Calculated ionisation energy, band gap and electron affinity for single layers

The table lists ionisation energy, band gap and electron affinity for 13 single layers. All values were calculated with PBE+D4 in VASP.

| crystal | ionisation energy (eV) | band gap (eV) | electron affinity (eV) |
|---|---|---|---|
| MgCl2 | 8.23 | 6.1 | 2.143 |
| AgI | 5.61 | 2.1 | 3.553 |
| GaS | 6.27 | 2.6 | 3.687 |
| GaTe | 5.32 | 1.6 | 3.768 |
| InTe | 5.47 | 1.6 | 3.831 |
| P | 4.90 | 0.7 | 4.167 |
| InSe | 6.00 | 1.6 | 4.354 |
| GaInSeS | 5.75 | 1.3 | 4.443 |
| InS | 6.40 | 1.9 | 4.501 |
| Sb2TeSe2 | 5.41 | 0.8 | 4.562 |
| BiClO | 7.42 | 2.8 | 4.642 |
| Sb2Se3 | 5.38 | 0.6 | 4.794 |
| Sb2S3 | 5.81 | 0.8 | 5.053 |

Of all entries, MgCl2 has the largest band gap (6.1 eV). Sb2Se3 has the smallest (0.6 eV). Where the ionisation energy is higher, the band gap is usually larger too. Sb2S3 and GaTe go against the tendency. The ionisation energy is higher for Sb2S3, at 5.81 eV against 5.32 eV. Its band gap is still smaller, at 0.8 eV against 1.6 eV. Averaged over the 3 crystals that contain antimony, the band gap is 0.7 eV. The remaining crystals give 2.2 eV.